# Table of formation energy and Debye temperature for crystals of space group Pmn2_1

The table lists the calculated formation energy and Debye temperature of 10 crystals of space group Pmn2_1, obtained with PBEsol in VASP 6.6.1. Unlike the other quantities, the mean atomic mass is taken from the formula rather than calculated.

| crystal | formation energy (eV/atom) | mean atomic mass (u) | elastic Debye temperature (K) |
|---|---|---|---|
| AlCuS2 | −0.7477 | 38.66 | 379 |
| RuAsP | −0.5512 | 68.99 | 551 |
| AlCuSe2 | −0.5308 | 62.12 | 280 |
| AlGaPN | −0.4743 | 35.42 | 512 |
| B2PN | −0.4128 | 16.65 | 1273 |
| GaAlAs2 | −0.3704 | 61.64 | 349 |
| AlCuTe2 | −0.2342 | 86.43 | 232 |
| SiCN2 | −0.1465 | 17.03 | 1057 |
| In2SbAs | −0.1208 | 106.58 | 212 |
| ZnNiAs2Te2 | −0.0545 | 88.19 | 200 |

The mean atomic mass broadly runs against the Debye temperature: crystals whose Debye temperature is higher mostly have a lower mean atomic mass. RuAsP departs from this: its Debye temperature is higher than that of AlCuS2 (551 K against 379 K), yet its mean atomic mass is higher (68.99 u against 38.66 u).

Crystals that contain nitrogen, 3 in number, average a Debye temperature of 947 K, the others 315 K. ZnNiAs2Te2 has the lowest Debye temperature (200 K), and B2PN the highest (1273 K).